# Table of band gaps for crystals that contain oxygen

This section reports the band gaps of 11 crystals that contain oxygen. The values were calculated with FLEUR, using PBE. Prior to these calculations, the structures had been relaxed using LDA. Unlike the other columns, the mean atomic mass is obtained directly from the composition.

| crystal | structure | band gap (eV) | mean atomic mass (u) |
|---|---|---|---|
| La2O3 | P-3m1 | 3.9 | 65.16 |
| Zr2HfTiO8 | Immm | 2.7 | 44.73 |
| CuScO2 | P6_3/mmc | 2.3 | 35.12 |
| Sr2ZrPbO6 | P4/mmm | 2.1 | 56.97 |
| Zr2TiO6 | Immm | 1.9 | 36.26 |
| HfPbSO2 | P4/mmm | 1.4 | 89.95 |
| WO3 | P6/mmm | 0.7 | 57.96 |
| Sr2ZrRuO6 | P4/mbm | 0.0 | 46.35 |
| Ru2SnPbO6 | P4/mmm | 0.0 | 62.40 |
| NbO2 | fluorite | 0.0 | 41.63 |
| La2MnAlO6 | P4/mmm | 0.0 | 45.57 |

For the crystals listed here, the band gap and the mean atomic mass appear to be unrelated.